Table 1 gives calculated values of density and mean nearest-neighbour distance for 15 crystals that contain lead. The calculations used PBE and were run in CP2K. The mean atomic mass is included for reference. It is obtained from the formula rather than computed.

| crystal | structure | density (g/cm³) | mean atomic mass (u) | mean nearest-neighbour distance (Å) |
|---|---|---|---|---|
| Si3Ge2PbC2 | Cm | 5.1 | 57.59 | 2.1170 |
| Si2Pb | C2/m | 5.5 | 87.79 | 2.4647 |
| Si2Pb | I-4m2 | 5.5 | 87.79 | 2.5528 |
| Nb3Pb | Pm-3n | 10.4 | 121.48 | 2.7700 |
| Si4Ge7Pb3 | Cm | 5.6 | 88.74 | 2.4984 |
| Cd2Pb2Te3Se | Pmmm | 7.4 | 137.62 | 3.0895 |
| PbClF | half-Heusler | 5.9 | 87.22 | 2.8777 |
| Si2Pb | P3m1 | 5.6 | 87.79 | 2.5256 |
| Pb3SeS2 | Immm | 7.5 | 127.45 | 3.0088 |
| Hf3Fe3GePb2 | P-6 | 11.9 | 132.23 | 2.6198 |
| BaCaTi4Pb2O12 | Amm2 | 5.9 | 48.76 | 1.9990 |
| Si3Pb | C2/m | 4.9 | 72.86 | 2.4317 |
| CdPtPb | half-Heusler | 11.7 | 171.56 | 2.8774 |
| Pb4Te2SeS | C2/m | 7.8 | 149.38 | 3.1097 |
| Si3Ge2PbC2 | P3m1 | 5.7 | 57.59 | 2.1950 |

The data show a tendency for the mean nearest-neighbour distance and the mean atomic mass to move together. A crystal with a larger mean nearest-neighbour distance mostly has a higher mean atomic mass. A counterexample is found in PbClF and Si4Ge7Pb3. With 2.8777 Å against 2.4984 Å, PbClF has the larger mean nearest-neighbour distance. With 87.22 u against 88.74 u, its mean atomic mass is still lower than that of Si4Ge7Pb3. A further exception is Cd2Pb2Te3Se, which has a larger mean nearest-neighbour distance than CdPtPb (3.0895 Å against 2.8774 Å). Its mean atomic mass, however, is lower, at 137.62 u against 171.56 u. Of the crystals listed, Pb4Te2SeS has the largest mean nearest-neighbour distance, at 3.1097 Å. The smallest mean nearest-neighbour distance belongs to BaCaTi4Pb2O12, at 1.9990 Å. Compared with measurement, PBE usually yields slightly larger volumes. This makes the densities slightly too low.